Using the unnamed code with PBEsol, we calculated the bulk modulus, density, formation energy and shear modulus of 12 crystals of space group Cm that contain carbon. The table summarizes the values.

| crystal | bulk modulus (GPa) | density (g/cm³) | formation energy (eV/atom) | shear modulus (GPa) |
|---|---|---|---|---|
| TiW2CN2 | 372.1 | 12.749 | -0.883 | 271 |
| Ge2SnC3 | 163.8 | 6.292 | 0.548 | 122 |
| Si8Sn3C | 84.4 | 3.904 | 0.155 | 53 |
| Ti3NbCN3 | 298.5 | 6.178 | -1.552 | 196 |
| TaW2CN2 | 392.6 | 15.801 | -0.662 | 253 |
| Si8SnC3 | 126.7 | 3.389 | 0.148 | 86 |
| SiGe6Sn4C | 64.1 | 5.531 | 0.236 | 36 |
| Si2C | 141.8 | 2.832 | 0.221 | 88 |
| Si7Ge4C | 91.6 | 3.653 | 0.179 | 57 |
| Si4GeSn2C5 | 153.1 | 4.923 | 0.271 | 93 |
| La4C4SO3 | 59.0 | 5.129 | -1.601 | 14 |
| NbW2CN2 | 385.1 | 13.441 | -0.668 | 250 |

In most cases, a higher shear modulus goes together with a higher bulk modulus. One exception: TiW2CN2 has a higher shear modulus than TaW2CN2 (271 GPa against 253 GPa), while the bulk modulus of TiW2CN2 is lower (372.1 GPa against 392.6 GPa). Averaged over the 3 crystals that contain tungsten, the shear modulus is 258 GPa, compared with 83 GPa for the rest.